**Crystals that contain antimony: computed formation energy and mean nearest-neighbour distance**

The formation energy and mean nearest-neighbour distance of 13 crystals that contain antimony, calculated at the PBEsol level with GPAW 26.7.0, are listed in the table. Unlike the other quantities, the mean atomic mass is fixed by the chemical formula and requires no calculation.

```
crystal                formation energy (eV/atom)  mean nearest-neighbour distance (Å)  mean atomic mass (u)
Ge2Sb2Te5 (Cm)                            −0.0622                               2.8448                   114
KSbF6 (P4_2/mcm)                          −2.5773                               1.9867                    34
CuSbS2O8 (Pm)                             −1.1952                               1.5820                    31
Al2In6SbAsP6 (Cm)                         −0.2567                               2.4614                    70
AlGaIn2Sb2As2 (P-4m2)                     −0.1627                               2.6050                    90
Ni3Sn2Sb2 (Cm)                            −0.2625                               2.5648                    94
Ba2SbI (P3m1)                             −1.4107                               3.4164                   131
CuSnSb2 (Heusler)                          0.3162                               3.0844                   106
K5CuSb2 (R-3m)                            −0.3527                               3.1308                    63
AlGaInSb3 (P3m1)                          −0.0835                               2.6783                    96
Ba4BiSb (I4mm)                            −0.8478                               3.5449                   147
TaSbO5 (Pmmm)                             −2.0422                               1.9347                    55
AlBSbAs (Cm)                               0.1961                               2.2508                    59
```

As a general tendency, crystals whose mean nearest-neighbour distance is larger also have a higher mean atomic mass. An exception is provided by K5CuSb2 and Ni3Sn2Sb2: K5CuSb2 has the larger mean nearest-neighbour distance (3.1308 Å against 2.5648 Å), yet its mean atomic mass is lower (63 u against 94 u). Among the crystals listed, Ba4BiSb exhibits the largest mean nearest-neighbour distance, at 3.5449 Å, while CuSbS2O8 exhibits the smallest, at 1.5820 Å.